This table covers 7 crystals of space group Fmmm. For each crystal it gives lattice parameter c, density and Fermi velocity, as calculated with PBEsol in VASP.

| crystal | c (Å) | density (g/cm³) | mean Fermi velocity (×10⁵ m/s) |
|---|---|---|---|
| Mn2Cr | 11.7129 | 8.4 | 2.70 |
| Fe2Co | 11.8714 | 8.6 | 3.57 |
| TiMo2 | 13.1201 | 8.6 | 4.67 |
| CoW2 | 11.8070 | 17.1 | 4.71 |
| AlW2 | 13.0546 | 14.2 | 5.59 |
| VW2 | 12.9728 | 15.6 | 6.39 |
| Re2W | 13.1600 | 20.5 | 6.71 |

The Fermi velocity is highest for Re2W (6.71 ×10⁵ m/s). It is lowest for Mn2Cr (2.70 ×10⁵ m/s). Crystals with a higher density mostly have a higher Fermi velocity as well. The rule has exceptions. One exception is CoW2. Its density of 17.1 g/cm³ exceeds the 14.2 g/cm³ of AlW2. Its Fermi velocity, 4.71 ×10⁵ m/s, is nevertheless lower than the 5.59 ×10⁵ m/s of AlW2. The 4 crystals that contain tungsten have a mean Fermi velocity of 5.85 ×10⁵ m/s. For the others the mean is 3.65 ×10⁵ m/s.